We calculated the band gap and formation energy of 9 crystals that contain oxygen with PBE. The calculations were run in VASP. The results are in the table. We did not calculate the mean atomic mass. It comes directly from the formula of each crystal.

```
crystal,structure,band gap (eV),formation energy (eV/atom),mean atomic mass (u)
Pb4BiSb3O14,R-3m,1.27,-0.935,74.0
Mn2FeO3,P-3m1,0.00,-1.163,35.6
ScCuTeO,Pmm2,0.00,-1.382,63.0
In3O4,Fd-3m,0.00,-1.437,58.4
MgSb2O6,P-42_1m,0.00,-1.642,40.4
CaMg2HgO4,R3m,1.21,-2.046,44.2
ZrHfTiO6,Imm2,1.70,-3.187,46.0
Sr2ZrTiO6,I4/m,2.60,-3.228,41.0
CeZr3O8,Pm-3m,2.05,-3.376,45.1
```

The highest formation energy belongs to Pb4BiSb3O14, with -0.935 eV/atom. The lowest formation energy belongs to CeZr3O8, with -3.376 eV/atom. In most cases, a larger band gap goes with a lower formation energy. There may be exceptions. The trend does not hold for Pb4BiSb3O14 and MgSb2O6. Pb4BiSb3O14 has a band gap of 1.27 eV and MgSb2O6 one of 0.00 eV. Still, the formation energy of Pb4BiSb3O14 is higher: -0.935 eV/atom against -1.642 eV/atom. The mean formation energy is -3.264 eV/atom for the 3 crystals that contain zirconium. It is -1.434 eV/atom for the other crystals.